### Mean nearest-neighbour distance, minimum direct gap and density for a set of crystals that contain nitrogen

For 13 crystals that contain nitrogen, the mean nearest-neighbour distance, minimum direct gap and density were calculated with LDA, using Quantum ESPRESSO 7.5. The values are collected below.

| crystal | structure | mean nearest-neighbour distance (Å) | minimum direct gap (eV) | density (g/cm³) |
|---|---|---|---|---|
| AlIn5N6 | P31m | 2.02 | 0.36 | 6.74 |
| MgGeN2 | P3m1 | 1.86 | 0.38 | 4.45 |
| Mg3BN3 | P4/mmm | 1.74 | 0.49 | 2.89 |
| AlIn3B2N6 | P31m | 1.75 | 0.92 | 6.12 |
| AlBPN | P3m1 | 1.75 | 1.36 | 3.07 |
| Hf5GeN8 | Pm | 1.98 | 1.40 | 8.61 |
| YSc2InN4 | R-3m | 2.26 | 1.45 | 6.07 |
| GaN | NiAs type | 2.11 | 2.07 | 7.41 |
| ZrNCl | R-3m | 2.31 | 2.08 | 4.71 |
| AlGa2N3 | P3m1 | 1.90 | 2.52 | 5.33 |
| AsNO | I2_12_12_1 | 1.76 | 2.92 | 3.98 |
| AlB2N3 | P6_3mc | 1.59 | 4.95 | 3.46 |
| Si2N2O | Cmc2_1 | 1.66 | 5.01 | 2.83 |

As a tendency, the crystals with the higher densities are also those with the larger mean nearest-neighbour distances, with some exceptions. One case against the tendency: Hf5GeN8 has a density of 8.61 g/cm³ and ZrNCl one of 4.71 g/cm³, but the mean nearest-neighbour distance of Hf5GeN8 (1.98 Å) is smaller than that of ZrNCl (2.31 Å). AlIn3B2N6 and MgGeN2 likewise do not follow the pattern. AlIn3B2N6 has a higher density than MgGeN2 (6.12 g/cm³ and 4.45 g/cm³), while its mean nearest-neighbour distance is smaller, at 1.75 Å for AlIn3B2N6 and 1.86 Å for MgGeN2.